## Results for crystals that contain oxygen: band gaps

For 12 crystals that contain oxygen, the band gaps given here were obtained from calculations with PBE, performed in ABINIT 10.8.3. The crystal structures used in these calculations had previously been relaxed with LDA. Unlike the other quantities, the mean atomic mass is determined by the formula alone and was not calculated.

| crystal | mean atomic mass (u) | band gap (eV) |
|---|---|---|
| K2Li8TaNbO10 (P1) | 25.8 | 4.24 |
| MgZnO2 (R-3m) | 30.4 | 2.95 |
| MgZnO2 (P4/mmm) | 30.4 | 1.79 |
| Ta2O5 (Cmmm) | 63.1 | 2.23 |
| TaNO (P2_1/c) | 70.3 | 1.98 |
| SnO2 (P4_2/nmc) | 50.2 | 1.12 |
| ZrHfO4 (Pc) | 55.6 | 3.90 |
| Ba2ScGaO4F2 (I4/mmm) | 49.1 | 3.66 |
| Sr2ZrRuO6 (P4/mbm) | 46.4 | 0.00 |
| Ta2O5 (C2/m) | 63.1 | 2.15 |
| BaScO2F (P4/mmm) | 46.7 | 3.23 |
| SnO2 (fluorite) | 50.2 | 0.38 |

The band gap ranges from 0.00 eV for Sr2ZrRuO6 to 4.24 eV for K2Li8TaNbO10. No evident connection between the mean atomic mass and the band gap can be discerned in these data. The crystals Sr2ZrRuO6 and BaScO2F are almost equal in mean atomic mass (46.4 u and 46.7 u) but distinctly different in band gap (0.00 eV and 3.23 eV).